# Calculated volume per atom, lattice parameter c and density of states near the Fermi level for crystals of space group I4/mmm that contain silicon

For 8 crystals of space group I4/mmm that contain silicon, the volume per atom, lattice parameter c and density of states near the Fermi level were calculated with rSCAN in VASP 6.6.1, and the results are collected below.

```
crystal   volume per atom (Å³)    c (Å)  DOS within 0.2 eV of the Fermi level (states/eV per atom)
HfCo2Si2                13.024   9.5257                                                      0.442
HfNi2Si2                13.312   9.6032                                                      0.484
WSi2                    13.391   7.7985                                                      0.068
YNi2Si2                 14.750   9.4720                                                      0.582
LaNi2Si2                16.200   9.6348                                                      0.736
LuPd2Si2                16.538   9.9546                                                      0.452
SrPd2Si2                18.520   9.9765                                                      0.534
NdAu2Si2                19.062  10.2031                                                      0.747
```

On the whole, the lattice parameter c is larger where the volume per atom is larger, although the rule is not strict. Not every pair fits, however. Compared with HfCo2Si2, WSi2 has the larger volume per atom, 13.391 Å³ against 13.024 Å³, and still its lattice parameter c of 7.7985 Å is smaller than the 9.5257 Å of HfCo2Si2. The lattice parameter c ranges from 7.7985 Å for WSi2 up to 10.2031 Å for NdAu2Si2.